**Maximum zone-centre phonon frequency without LO shift and mean nearest-neighbour distance of crystals of three elements**

Here we compare 7 crystals of three elements. For each one the table gives the maximum zone-centre phonon frequency without LO shift and mean nearest-neighbour distance. The values come from SevenNet-l3i5 calculations in SevenNet.

```
crystal,structure,"max. phonon at Γ, no LO shift (cm⁻¹)",mean nearest-neighbour distance (Å)
MgMn2B2,Cmmm,870.71,2.0645
TaPbSe2,P-6m2,253.74,2.7243
Li2Sn2O5,Ccc2,801.82,1.9545
Ga2Si2O7,C2/m,1191.50,1.6920
W3MoO12,P4,1006.01,1.8662
Li2GaPt,F-43m,405.33,2.6273
SrMgGe,half-Heusler,178.49,3.0613
```

The maximum zone-centre phonon frequency without LO shift and the mean nearest-neighbour distance tend to move in opposite directions. A higher maximum zone-centre phonon frequency without LO shift usually goes with a smaller mean nearest-neighbour distance. Li2Sn2O5 has a maximum zone-centre phonon frequency without LO shift of 801.82 cm⁻¹ and a mean nearest-neighbour distance of 1.9545 Å. MgMn2B2 has a higher maximum zone-centre phonon frequency without LO shift, 870.71 cm⁻¹. Its mean nearest-neighbour distance, 2.0645 Å, is nonetheless larger. This pair goes against the trend. SrMgGe has the largest mean nearest-neighbour distance in the table, at 3.0613 Å. Ga2Si2O7 has the smallest, at 1.6920 Å.